# Density, band gap and formation energy of crystals of space group R32

Calculations with PBE, run in VASP, supplied the density, band gap and formation energy of the 9 crystals of space group R32 collected in the table below. The mean atomic mass listed in the table is not a result of the calculations. It follows directly from the chemical formula. Calculations like these do not establish that every crystal listed can be made, and some exist only as theoretical proposals.

```
crystal,mean atomic mass (u),density (g/cm³),band gap (eV),formation energy (eV/atom)
LaSc2AlO6,35.2,4.623,3.58,-3.20
SiO2,20.0,2.028,5.56,-2.78
LaIn2BO6,47.5,5.996,0.60,-1.94
CaHfS3,62.9,4.412,1.74,-1.72
CaZrS3,45.5,3.138,1.50,-1.71
InBiO3,74.4,8.128,1.74,-1.33
Sc2PbB2S7,45.3,2.489,2.21,-0.87
Zn6TeSe5,76.2,6.171,0.00,-0.34
Pb5P,177.8,10.206,0.00,0.18
```

Broadly speaking, a higher mean atomic mass goes hand in hand with a higher density in this table. The trend does not always hold. CaZrS3 has a higher mean atomic mass than LaSc2AlO6 (45.5 u against 35.2 u), yet its density is lower: 3.138 g/cm³ compared with 4.623 g/cm³. The lower density of CaZrS3 despite its heavier atoms follows from how much space they fill. Each atom takes up 24.08 Å³ on average, whereas in LaSc2AlO6 it is 12.64 Å³, and this difference decides the comparison.